This entry collects minimum direct gap and effective hole mass of 14 crystals of four elements, each obtained with r2SCAN in GPAW. Calculations of this kind do not show whether all of these crystals can be made. Some of them exist only on paper.

| crystal | structure | minimum direct gap (eV) | hole mass (mₑ) |
|---|---|---|---|
| Rb2TiCu2S4 | P4_2/mcm | 2.12 | 0.93 |
| Rb2KInF6 | Fm-3m | 6.42 | 2.22 |
| SrTi3Pb2O9 | Amm2 | 2.67 | 0.74 |
| Ba2ZrSnO6 | P4/mmm | 3.31 | 1.29 |
| ScTaPb2O6 | Amm2 | 3.32 | 0.61 |
| ZnCdHgTe3 | Cm | 0.73 | 0.15 |
| Al4Sb2AsP | Pm | 0.90 | 0.24 |
| GaAg2BiS4 | I-42m | 1.22 | 0.63 |
| HfGeSn2O8 | Cmm2 | 2.57 | 1.62 |
| CaTiAl2O6 | P4/mmm | 1.03 | 0.66 |
| AlTlCdTe4 | I-4 | 0.91 | 0.25 |
| Na2YAgBr6 | Fm-3m | 3.64 | 0.69 |
| Ba2SrTi3O9 | Cm | 2.79 | 1.19 |
| MgCdHgTe3 | Imm2 | 1.08 | 0.24 |

Rb2KInF6 has the largest minimum direct gap in the table (6.42 eV), and ZnCdHgTe3 has the smallest minimum direct gap (0.73 eV). In general, the minimum direct gap is larger where the effective hole mass is larger. Compare Rb2TiCu2S4 with ScTaPb2O6: the effective hole mass is 0.93 mₑ against 0.61 mₑ, while the minimum direct gap is 2.12 eV against 3.32 eV, so the minimum direct gap of Rb2TiCu2S4 is smaller despite its larger effective hole mass. The mean minimum direct gap is 0.91 eV for the 3 crystals that contain cadmium and 2.73 eV for all others.